For 6 crystals that contain silver, the Fermi velocity and density of states near the Fermi level listed in the table are results of calculations carried out with GPAW 26.7.0 at the SCAN level. The structures had been optimised beforehand with r2SCAN, a different method from that of the present calculations. The mean atomic mass requires no calculation, since it is fixed by the formula of each crystal.

| crystal | structure | mean atomic mass (u) | mean Fermi velocity (×10⁵ m/s) | DOS within 0.2 eV of the Fermi level (states/eV per atom) |
|---|---|---|---|---|
| AgAu2Sn | P4/mmm | 155.1 | 10.4 | 0.3 |
| LaAg2 | P6/mmm | 118.2 | 4.7 | 0.7 |
| Cu3Ag | C2/m | 74.6 | 10.6 | 0.3 |
| GaAgTeSe | P4mm | 96.0 | 6.8 | 0.4 |
| Cu2AgSn | Heusler | 88.4 | 12.8 | 0.2 |
| AlAg | R-3m | 67.4 | 9.3 | 0.3 |

Of the crystals in the table, Cu2AgSn has the highest Fermi velocity, at 12.8 ×10⁵ m/s, while LaAg2 has the lowest, at 4.7 ×10⁵ m/s. Taken together, the entries show the Fermi velocity falling as the density of states near the Fermi level grows in most cases, so that a higher density of states near the Fermi level mostly goes with a lower Fermi velocity.